# Defect formation energy, outward shift of the neighbours and maximum shift of a host atom for aluminium vacancies in crystals that contain nitrogen

This table holds calculated defect formation energy, outward shift of the neighbours and maximum shift of a host atom for 18 aluminium vacancies in crystals that contain nitrogen. The method is SevenNet-0, and the program is SevenNet 0.13.0.

\begin{tabular}{lrrrrr}
\hline
crystal & crystal structure & defect & defect formation energy (eV) & mean outward shift of neighbours (Å) & max. shift of a host atom (Å) \\
\hline
TaAlN2O & Cc & Al vacancy, cell of 39 atoms & 9.5 & 0.139 & 0.23 \\
Al2In5N7 & C2 & Al vacancy, cell of 27 atoms & 9.3 & 0.255 & 0.36 \\
Al5GaN6 & P3m1 & Al vacancy (site 5 of 5), cell of 47 atoms & 8.9 & 0.305 & 0.33 \\
AlN & – & Al vacancy, sheet, cell of 31 atoms & 8.7 & 0.013 & 0.03 \\
Al5BN6 & R3 & Al vacancy (site 2 of 3), cell of 47 atoms & 8.5 & 0.183 & 0.26 \\
AlGaIn2N4 & P3m1 & Al vacancy, cell of 31 atoms & 8.3 & 0.318 & 0.40 \\
Al2InN3 & P6\_3mc & Al vacancy (site 1 of 2), cell of 35 atoms & 8.2 & 0.361 & 0.41 \\
Al3Ga2InN6 & P3m1 & Al vacancy (site 2 of 3), cell of 35 atoms & 8.0 & 0.389 & 0.40 \\
Al2GaInN4 & Cm & Al vacancy (site 4 of 4), cell of 31 atoms & 8.0 & 0.534 & 0.95 \\
YScAl4N6 & Cm & Al vacancy (site 2 of 2), cell of 35 atoms & 7.8 & 0.308 & 0.42 \\
ScAlInN3 & P3m1 & Al vacancy (site 1 of 2), cell of 35 atoms & 7.3 & 0.467 & 0.83 \\
AlBN2 & P-4m2 & Al vacancy, cell of 63 atoms & 6.6 & 0.109 & 0.15 \\
YSc2Al2N5 & R3m & Al vacancy (site 1 of 2), cell of 39 atoms & 6.5 & 0.141 & 0.17 \\
Y2ScAlN4 & R3m & Al vacancy, cell of 31 atoms & 6.3 & 0.163 & 0.16 \\
Sc3AlN4 & Cmmm & Al vacancy, cell of 31 atoms & 6.2 & 0.185 & 0.20 \\
AlB2N3 & Cmc2\_1 & Al vacancy, cell of 47 atoms & 6.1 & 0.094 & 0.24 \\
Al3InN4 & Pm-3m & Al vacancy, cell of 31 atoms & 5.1 & 0.228 & 0.25 \\
AlFe3N4 & R3m & Al vacancy, cell of 31 atoms & 3.8 & 0.095 & 0.23 \\
\hline
\end{tabular}

The outward shift of the neighbours is largest for the Al vacancy in Al2GaInN4, at 0.534 Å, and smallest for the Al vacancy in AlN, at 0.013 Å. As maximum shift of a host atom rises, outward shift of the neighbours mostly rises too. Compare the Al vacancy in AlB2N3 with the Al vacancy in Y2ScAlN4. With 0.24 Å, the Al vacancy in AlB2N3 has the larger maximum shift of a host atom (against 0.16 Å), yet its outward shift of the neighbours of 0.094 Å is smaller than the 0.163 Å of the Al vacancy in Y2ScAlN4. Another exception: the Al vacancy in YScAl4N6 has a larger maximum shift of a host atom than the Al vacancy in Al3Ga2InN6 (0.42 Å against 0.40 Å) and still a smaller outward shift of the neighbours (0.308 Å against 0.389 Å). Mean outward shift of the neighbours: 0.365 Å for the 7 crystals that contain indium, 0.158 Å for the rest. The defects are neutral. Their energies are for atoms exchanged with the pure elements.